Calculated mean nearest-neighbour distance, surface energy and maximum atomic spin moment of films with (100) faces that contain copper

The table below lists the mean nearest-neighbour distance, surface energy and maximum atomic spin moment of 6 films with (100) faces that contain copper, all calculated with PBEsol in GPAW 26.7.0.

```
crystal        crystal structure   film  mean nearest-neighbour distance (Å)  surface energy (J/m²)  max. spin moment of an atom (μB)
MnCu2Sn(100)                Ama2  8.5 Å                                 2.61                  1.179                               3.5
CoNiCu(100)                 Imm2  6.2 Å                                 2.38                  2.492                               1.9
CsCoCuS2(100)              I-4m2  3.8 Å                                 2.39                  0.390                               0.8
CeCu2Ge2(100)             I4/mmm  8.2 Å                                 2.53                  1.638                               0.8
Ni2Cu(100)                I4/mmm  4.9 Å                                 2.37                  2.442                               0.7
Ni2Cu3(100)                 C2/m  3.6 Å                                 2.38                  2.219                               0.5
```

At 2.61 Å, the mean nearest-neighbour distance of MnCu2Sn(100) is largest among these crystals, and at 2.37 Å, that of Ni2Cu(100) is smallest. The surface energy and the mean nearest-neighbour distance broadly move in opposite directions. Where the surface energy is higher, the mean nearest-neighbour distance is usually smaller. A counterexample is provided by MnCu2Sn(100), whose surface energy of 1.179 J/m² is higher than the 0.390 J/m² of CsCoCuS2(100), while its mean nearest-neighbour distance of 2.61 Å is larger than that of CsCoCuS2(100), which is 2.39 Å.